# Volume per atom and density of crystals of space group R-3m that contain sulfur

The following 10 crystals of space group R-3m that contain sulfur are listed with their volume per atom and density, as calculated with PBE in the program VASP. Unlike the other columns, the mean atomic mass is not calculated but taken from the formula of each crystal.

\begin{tabular}{lrrr}
\hline
crystal & mean atomic mass (u) & volume per atom (Å³) & density (g/cm³) \\
\hline
Tl3S2 & 135.45 & 28.87 & 7.79 \\
NdBi2S3 & 109.73 & 33.07 & 5.51 \\
In3S2 & 81.72 & 31.74 & 4.28 \\
SrLuS2 & 81.68 & 23.06 & 5.88 \\
AlTlS3 & 65.51 & 21.54 & 5.05 \\
Ga3S2 & 54.66 & 19.70 & 4.61 \\
SbS5 & 47.01 & 24.47 & 3.19 \\
V3MoS8 & 42.10 & 19.31 & 3.62 \\
GaSi2S2 & 38.00 & 19.34 & 3.26 \\
Be2S & 16.69 & 14.00 & 1.98 \\
\hline
\end{tabular}

Among these crystals, the density is highest for Tl3S2 and lowest for Be2S, at 7.79 g/cm³ and 1.98 g/cm³ respectively. Crystals with a higher density tend to have a higher mean atomic mass as well. One counterexample is AlTlS3, whose density of 5.05 g/cm³ is higher than that of In3S2 (4.28 g/cm³), although its mean atomic mass, 65.51 u, is lower than the 81.72 u of In3S2. Although its atoms are heavier, In3S2 is the less dense of the two because they take up more room, with a volume per atom of 31.74 Å³ against 21.54 Å³ for AlTlS3. Density is the mean atomic mass divided by the volume per atom, so the extra volume accounts for the result. The series Ga3S2 4.61 g/cm³, In3S2 4.28 g/cm³, Tl3S2 7.79 g/cm³ differs only in one element, taken from successive rows of the same group. The density does not follow a steady trend along it.